We calculated the elastic constant C12, Debye temperature and lattice parameter a of 11 crystals with the zinc-blende structure. The method was PET-MAD-S 1.6, and the program was UPET.

| crystal | C12 (GPa) | elastic Debye temperature (K) | a (Å) |
|---|---|---|---|
| SiC | 128.03 | 1100.2 | 4.36 |
| AlN | 141.89 | 960.5 | 4.37 |
| GaN | 147.09 | 624.1 | 4.50 |
| AlP | 58.39 | 544.9 | 5.48 |
| AlAs | 50.28 | 383.6 | 5.68 |
| AlSb | 39.43 | 269.7 | 6.18 |
| CuSe | 73.26 | 210.0 | 5.43 |
| CuI | 40.48 | 183.4 | 6.01 |
| CuTe | 57.27 | 175.2 | 5.84 |
| InBi | 26.80 | 151.7 | 6.75 |
| HgS | 50.05 | 142.5 | 5.94 |

In this table, the elastic constant C12 mostly falls as the lattice parameter a rises. A few crystals may depart from this. The trend does not hold for GaN and SiC. GaN has a larger lattice parameter a than SiC (4.50 Å and 4.36 Å). Its elastic constant C12 of 147.09 GPa is still higher than the 128.03 GPa of SiC.

Consider AlN 4.37 Å, AlP 5.48 Å, AlAs 5.68 Å, AlSb 6.18 Å. Here one element is replaced by the next one down its group, and the lattice parameter a increases every time. Of all crystals listed, InBi has the largest lattice parameter a (6.75 Å). SiC has the smallest lattice parameter a (4.36 Å).